### Table of shear modulus, transverse speed of sound and c-axis lattice thermal conductivity at 300 K for crystals of three elements

This table contains calculated values of shear modulus, transverse speed of sound and c-axis lattice thermal conductivity at 300 K for 16 crystals of three elements. The calculations used PET-OMAD-S and were carried out in UPET 0.3.1.

| crystal | structure | shear modulus (GPa) | transverse speed of sound (km/s) | c-axis lattice thermal conductivity at 300 K (W/(m K)) |
|---|---|---|---|---|
| Cd2HgTe3 | P3m1 | 12.0 | 1.358 | 1.2 |
| K4BeP2 | R-3m | 6.1 | 1.883 | 1.0 |
| CaZn2As2 | P-3m1 | 35.4 | 2.600 | 3.1 |
| YTlSe2 | R-3m | 23.2 | 1.856 | 1.1 |
| ZnBeS2 | P-4m2 | 45.8 | 3.631 | 22.0 |
| B3AsN2 | I-4m2 | 209.6 | 6.734 | 53.7 |
| In2AsP | I-42d | 28.6 | 2.345 | 31.6 |
| SrZn2P2 | P-3m1 | 44.9 | 3.095 | 6.2 |
| NaInS2 | R-3m | 29.3 | 2.694 | 1.7 |
| Al4As3P | I-42m | 37.4 | 3.317 | 38.0 |
| BPS4 | I-4 | 31.2 | 3.516 | 17.0 |
| Ga2In5Sb7 | R3m | 21.3 | 1.942 | 7.0 |
| CaTa2O6 | P-31m | 51.8 | 2.725 | 2.6 |
| CsInS2 | R-3m | 20.9 | 2.053 | 1.7 |
| LiAlO2 | R-3m | 96.8 | 5.332 | 8.3 |
| GaAgTe2 | I-42d | 17.4 | 1.703 | 2.0 |

The highest c-axis lattice thermal conductivity at 300 K in the table belongs to B3AsN2 (53.7 W/(m K)), the lowest to K4BeP2 (1.0 W/(m K)). The data show a tendency for a higher transverse speed of sound to go with a higher c-axis lattice thermal conductivity at 300 K. SrZn2P2 and In2AsP deviate from this tendency. SrZn2P2 has the higher transverse speed of sound of the two (3.095 km/s against 2.345 km/s), yet its c-axis lattice thermal conductivity at 300 K is lower than that of In2AsP (6.2 W/(m K) against 31.6 W/(m K)). Another exception occurs for NaInS2 relative to Ga2In5Sb7. Transverse speed of sound: 2.694 km/s for NaInS2, 1.942 km/s for Ga2In5Sb7, so the transverse speed of sound of NaInS2 is higher. C-axis lattice thermal conductivity at 300 K: 1.7 W/(m K) for NaInS2, 7.0 W/(m K) for Ga2In5Sb7, so the c-axis lattice thermal conductivity at 300 K of NaInS2 is lower. Mean c-axis lattice thermal conductivity at 300 K: 31.6 W/(m K) for the 4 crystals that contain arsenic, 6.0 W/(m K) for the remaining crystals.